The following table gives calculated values for the maximum zone-centre phonon frequency without LO shift, minimum optical phonon frequency, density and formation energy of 11 crystals of space group I-4m2 that contain tellurium. The calculations were carried out in SevenNet 0.13.0 with SevenNet-0.

```
crystal       max. phonon at Γ, no LO shift (cm⁻¹)  min. optical phonon at Γ (cm⁻¹)  density (g/cm³)  formation energy (eV/atom)
ScGeSbTe2Se2                                   169                           -71.70            5.391                      -0.540
GeBi2Te4                                       102                           -60.54            6.887                      -0.119
Sc2GeTe4                                       175                            17.02            5.387                      -0.853
Sc2TeSe2                                       269                            41.31            4.272                      -1.360
Mg3Te2Se                                       273                            50.76            3.552                      -1.005
Cd5TeSe2S2                                     241                            29.54            5.123                      -0.594
YGeSbTe4                                       148                           -78.23            5.723                      -0.486
PbSb2Te4                                       100                           -89.79            6.249                      -0.123
Zn3Te2Se                                       191                            49.99            5.331                      -0.555
Ga2PbTe4                                       182                           -97.81            6.271                      -0.152
Sc2GeTe2S2                                     239                          -166.25            4.592                      -0.947
```

When we compare density and formation energy, we find that the two tend to rise together: a higher density mostly goes with a higher formation energy. The trend does not hold for Sc2GeTe4 and Cd5TeSe2S2. Although the density of Sc2GeTe4 is higher (5.387 g/cm³ compared with 5.123 g/cm³), its formation energy of -0.853 eV/atom is lower than the -0.594 eV/atom of Cd5TeSe2S2. It is useful to divide the table into two groups. For the 5 crystals that contain selenium, the mean density is 4.734 g/cm³. For the other crystals it is 5.851 g/cm³. It is customary to report imaginary phonon frequencies as negative values, and the table follows that practice. A negative frequency therefore shows that the structure is not stable in this form. These results do not settle whether each crystal can be made in practice. Some of the crystals considered here exist only on paper.